### Calculated values of defect formation energy, maximum shift of a host atom and density of states near the Fermi level for hydrogen interstitials

The table below gives the defect formation energy, maximum shift of a host atom and density of states near the Fermi level for 16 hydrogen interstitials. All values were obtained from PBE calculations carried out in VASP.

```
crystal   crystal structure                            defect  defect formation energy (eV)  max. shift of a host atom (Å)  DOS within 0.4 eV of the Fermi level (states/eV per atom)
Sc2PBr3              P4/mmm  H interstitial, cell of 25 atoms                         −0.94                           0.14                                                      0.238
VO2                P4_2/mnm  H interstitial, cell of 25 atoms                         −0.31                           0.21                                                      0.472
AlInSbN                P3m1  H interstitial, cell of 37 atoms                         −0.26                           0.60                                                      0.244
Hf5Si3             P6_3/mcm  H interstitial, cell of 33 atoms                         −0.22                           0.02                                                      0.532
WSiC2                P6_3mc  H interstitial, cell of 33 atoms                         −0.12                           0.07                                                      0.387
Al2Co             CdI2 type  H interstitial, cell of 28 atoms                          0.05                           0.04                                                      0.599
ZnRuB4                 Pmm2  H interstitial, cell of 25 atoms                          0.60                           0.09                                                      0.324
In                      fcc  H interstitial, cell of 28 atoms                          0.82                           0.12                                                      0.457
MoB2                   R-3m  H interstitial, cell of 25 atoms                          1.03                           0.07                                                      0.276
TaN                 WC type  H interstitial, cell of 37 atoms                          1.12                           0.07                                                      0.072
ZrN               rock salt  H interstitial, cell of 33 atoms                          1.43                           0.13                                                      0.315
NiB                    Cmcm  H interstitial, cell of 25 atoms                          1.49                           0.08                                                      0.338
TiB2                 P6/mmm  H interstitial, cell of 25 atoms                          1.50                           0.04                                                      0.169
ZrHfCrN3               P3m1  H interstitial, cell of 25 atoms                          1.53                           0.12                                                      0.307
ZrTaCN                  R3m  H interstitial, cell of 29 atoms                          1.62                           0.14                                                      0.301
TiNb2CN2              P-3m1  H interstitial, cell of 25 atoms                          1.98                           0.19                                                      0.403
```

Of all entries, the density of states near the Fermi level is highest for the H interstitial in Al2Co, at 0.599 states/eV per atom, and lowest for the H interstitial in TaN, at 0.072 states/eV per atom. We find no evident connection between the defect formation energy and the density of states near the Fermi level for this set of crystals. The defects are neutral, and their energies refer to atoms exchanged with the pure elements.